## Debye temperature, bulk modulus, band gap and longitudinal speed of sound of crystals of space group Pn-3m from calculation

The table below gives the Debye temperature, bulk modulus, band gap and longitudinal speed of sound for 9 crystals of space group Pn-3m. All values were obtained from PBEsol calculations carried out in VASP 6.6.1.

| crystal | elastic Debye temperature (K) | bulk modulus (GPa) | band gap (eV) | longitudinal speed of sound (km/s) |
|---|---|---|---|---|
| Na3LiTe2 | 198.2 | 21.60 | 2.2 | 3.4 |
| NaLi3Te2 | 229.6 | 25.02 | 2.5 | 3.6 |
| NaLi3S2 | 443.9 | 38.13 | 3.3 | 6.2 |
| Ca3MgGe2 | 284.0 | 39.26 | 0.0 | 4.8 |
| KNa3O2 | 321.0 | 41.78 | 1.5 | 5.0 |
| Cd3Sb2 | 93.0 | 43.49 | 0.0 | 2.8 |
| Au2S | 69.8 | 81.77 | 1.9 | 3.0 |
| Al3GaAu2 | 273.0 | 110.75 | 0.0 | 4.4 |
| Au2O | 53.2 | 119.14 | 0.0 | 3.0 |

For the 3 crystals that contain lithium, we obtain a mean band gap of 2.7 eV, while the rest average 0.6 eV. In general, the band gap decreases as the bulk modulus increases, so that a higher bulk modulus mostly goes with a smaller band gap. Comparing Au2S and Ca3MgGe2 shows a deviation from this behaviour, since Au2S combines a higher bulk modulus (81.77 GPa against 39.26 GPa) with a band gap that is larger (1.9 eV against 0.0 eV).

It is well established that PBEsol tends to give band gaps smaller than those measured.